Crystals of space group C2/m: formation energy, minimum optical phonon frequency, Young's modulus and maximum zone-centre phonon frequency without LO shift

Below are 11 crystals of space group C2/m. For each one, the table shows the formation energy, minimum optical phonon frequency, Young's modulus and maximum zone-centre phonon frequency without LO shift that come out of our SevenNet-0 calculations in SevenNet.

```
crystal        formation energy (eV/atom)  min. optical phonon at Γ (cm⁻¹)  Young's modulus (GPa)  max. phonon at Γ, no LO shift (cm⁻¹)
Ba2SrCaAg4Bi4                      -0.642                             29.0                  34.96                                121.45
Y4NbBi2SbSe14                      -0.957                            -47.9                  36.58                                212.01
MnBiS2Cl                           -0.663                             33.0                  42.44                                274.10
Cd8Ni3Ir3                           0.142                             22.5                  60.01                                195.83
Ti3SiSe8                           -0.800                           -104.9                  68.20                                359.88
Hf2V2WMo                           -0.184                             45.9                  73.70                                188.57
SnPb2O6                            -1.039                             77.0                  93.88                                561.10
TaW6                               -0.123                             77.5                 103.38                                157.70
MnFe6                              -0.003                             88.5                 146.00                                251.41
Ca2ZrRuO6                          -2.519                             59.7                 158.12                                721.20
Zr6CN5                             -1.595                            131.1                 284.77                                539.09
```

If we scan the formation energy column, Cd8Ni3Ir3 comes out on top and Ca2ZrRuO6 ends up at the bottom. When the maximum zone-centre phonon frequency without LO shift goes up, the formation energy mostly goes down. Compare Cd8Ni3Ir3 with Ba2SrCaAg4Bi4. With 195.83 cm⁻¹ against 121.45 cm⁻¹, Cd8Ni3Ir3 has the higher maximum zone-centre phonon frequency without LO shift, yet its formation energy of 0.142 eV/atom comes out higher than the -0.642 eV/atom we find for Ba2SrCaAg4Bi4.

When a phonon frequency in the table shows up negative, read it as imaginary. An imaginary frequency means the crystal does not stay stable in this form.